# Crystals that contain iron, net spin moments per atom

Table of net spin moments per atom for 15 crystals that contain iron. The calculations were done in FLEUR with PBE. The crystal structures were relaxed beforehand with PBEsol. The column for mean atomic mass is just taken from the formula, no calculation involved.

\begin{tabular}{lrrr}
\hline
crystal & structure & mean atomic mass (u) & net moment per atom (μB) \\
\hline
FeCo2Ni5 & Pm & 58.40 & 1.1 \\
VFeC & P3m1 & 39.60 & 0.3 \\
ZnFe2Ni3 & P4/mmm & 58.86 & 1.1 \\
MnFe4SiB2 & I4/mcm & 41.00 & 1.0 \\
YFe2 & P6\_3/mmc & 66.87 & 1.0 \\
Al2FeCo3 & P-3m1 & 47.77 & 0.8 \\
FeNi6Pt & Cmmm & 75.39 & 0.9 \\
Mn2FeCo & Heusler & 56.16 & 1.7 \\
InFe3Ir4 & Pmmm & 131.40 & 1.5 \\
FeAg & P4/mmm & 81.86 & 1.4 \\
Fe2Co3Ni2Pt & Fmm2 & 75.12 & 1.4 \\
FeCoNi2B2 & Fmm2 & 42.30 & 0.5 \\
FeCo2Pd & P4/mmm & 70.03 & 1.6 \\
Fe3PdN & Pm-3m & 57.59 & 1.6 \\
FeMoSn & P6\_3/mmc & 90.17 & 0.0 \\
\hline
\end{tabular}

The net spin moment per atom of Mn2FeCo is largest in the table at 1.7 μB, while that of FeMoSn is smallest at 0.0 μB. Knowing the mean atomic mass here doesn't tell you much about the net spin moment per atom.